### Sulfur-doped crystals: maximum atomic spin moment and gap between filled and empty levels

What this table holds is the maximum atomic spin moment and gap between filled and empty levels of 7 sulfur-doped crystals. None of it is measured: every value comes from PBEsol calculations run in Quantum ESPRESSO.

```json
[
  {"crystal": "LiCl", "crystal structure": "Immm", "defect": "S-doped, +1.6% biaxial strain in the (110) plane, cell of 32 atoms", "max. spin moment of an atom (μB)": 0.522, "gap between filled and empty levels (eV)": 0.199},
  {"crystal": "SrHF", "crystal structure": "I-4m2", "defect": "S-doped, +0.75% biaxial strain in the (001) plane, cell of 24 atoms", "max. spin moment of an atom (μB)": 0.338, "gap between filled and empty levels (eV)": 0.000},
  {"crystal": "SrF2", "crystal structure": "Pnma", "defect": "S-doped, cell of 24 atoms", "max. spin moment of an atom (μB)": 0.651, "gap between filled and empty levels (eV)": 0.366},
  {"crystal": "Mg3Br4F2", "crystal structure": "I4/mmm", "defect": "S-doped, cell of 36 atoms", "max. spin moment of an atom (μB)": 0.507, "gap between filled and empty levels (eV)": 0.787},
  {"crystal": "MgF2", "crystal structure": "P4_2/mnm", "defect": "S-doped, −1% biaxial strain in the (001) plane, cell of 24 atoms", "max. spin moment of an atom (μB)": 0.478, "gap between filled and empty levels (eV)": 0.765},
  {"crystal": "PbF2", "crystal structure": "fluorite", "defect": "S-doped, cell of 24 atoms", "max. spin moment of an atom (μB)": 0.414, "gap between filled and empty levels (eV)": 0.000},
  {"crystal": "BaIF", "crystal structure": "P4/nmm", "defect": "S-doped, cell of 24 atoms", "max. spin moment of an atom (μB)": 0.426, "gap between filled and empty levels (eV)": 0.000}
]
```

Looking across the table, a larger gap between filled and empty levels tends to come with a larger maximum atomic spin moment. An exception is S-doped Mg3Br4F2: its gap between filled and empty levels is larger than that of S-doped SrF2 (0.787 eV against 0.366 eV), yet its maximum atomic spin moment is smaller (0.507 μB against 0.651 μB).